The table below lists the band gap, maximum zone-centre phonon frequency without LO shift and minimum optical phonon frequency of 7 crystals of space group P6_3/mmc that contain selenium, as they were calculated with PBEsol in VASP 6.6.1.

```
crystal  band gap (eV)  max. phonon at Γ, no LO shift (cm⁻¹)  min. optical phonon at Γ (cm⁻¹)
CaSe               2.3                                 206.8                               83
LaSeF              1.6                                 307.3                               81
PbSe               1.0                                 125.2                               35
KLiSe2             0.7                                 242.6                              −31
LiTaSe2            0.6                                 400.5                               40
NaNbSe2            0.5                                 314.8                               40
GaInSe3            0.0                                 259.0                             −118
```

The largest band gap in the table was that of CaSe, 2.3 eV, and the smallest was that of GaInSe3, 0.0 eV. The minimum optical phonon frequency and the band gap went largely together: a higher minimum optical phonon frequency usually came with a larger band gap. One exception was NaNbSe2: its minimum optical phonon frequency was higher than that of KLiSe2 (40 cm⁻¹ against −31 cm⁻¹), yet its band gap, 0.5 eV, was smaller than the 0.7 eV of KLiSe2. It is common for PBEsol to give band gaps that are smaller than those measured. Negative values in the phonon table were read as imaginary frequencies. Where one appeared, the structure was taken to be unstable in the form considered.